Results for phosphorus-doped crystals, maximum atomic spin moment and change in volume per atom

Calculated maximum atomic spin moment and change in volume per atom are given for 18 phosphorus-doped crystals. The calculations were done with PBEsol in the unnamed plane-wave code.

```
crystal   crystal structure                     defect  max. spin moment of an atom (μB)  change in volume (%)
BiVO4              I4_1/amd  P-doped, cell of 36 atoms                             0.384                   4.3
Mg2CdSe3                 Cc  P-doped, cell of 36 atoms                             0.327                  -0.3
MgZn7O8                P3m1  P-doped, cell of 48 atoms                             0.249                   2.3
TiBi2O5              Cmc2_1  P-doped, cell of 32 atoms                             0.391                   3.7
Ba2ZrO4              I4/mmm  P-doped, cell of 35 atoms                             0.407                   5.0
CsCuC2             P4_2/mmc  P-doped, cell of 32 atoms                             0.212                   0.6
Ca2Ga2O5               Ima2  P-doped, cell of 36 atoms                             0.335                   6.3
GeTe2O6              P2_1/c  P-doped, cell of 36 atoms                             0.379                   3.1
MgO               rock salt  P-doped, cell of 32 atoms                             0.313                   7.1
ZnO               rock salt  P-doped, cell of 54 atoms                             0.234                   2.6
V2O5                   Pmmn  P-doped, cell of 28 atoms                             0.881                   1.5
MoBi6O12                R-3  P-doped, cell of 38 atoms                             0.409                   3.9
Y2O3                   Ia-3  P-doped, cell of 40 atoms                             0.302                   2.1
BaZrO3     cubic perovskite  P-doped, cell of 40 atoms                             0.427                   2.6
Y2TaNbO8                 P1  P-doped, cell of 24 atoms                             0.212                   6.7
MgWO4                  P2/c  P-doped, cell of 24 atoms                             0.310                  11.0
CaSnO3                  R-3  P-doped, cell of 40 atoms                             0.456                   3.0
ZnWO4                  P2/c  P-doped, cell of 24 atoms                             0.268                  11.2
```

At the top of the range in change in volume per atom stands P-doped ZnWO4, with 11.2 %. At the bottom stands P-doped Mg2CdSe3, with -0.3 %. No clear tendency links the maximum atomic spin moment to the change in volume per atom in these data.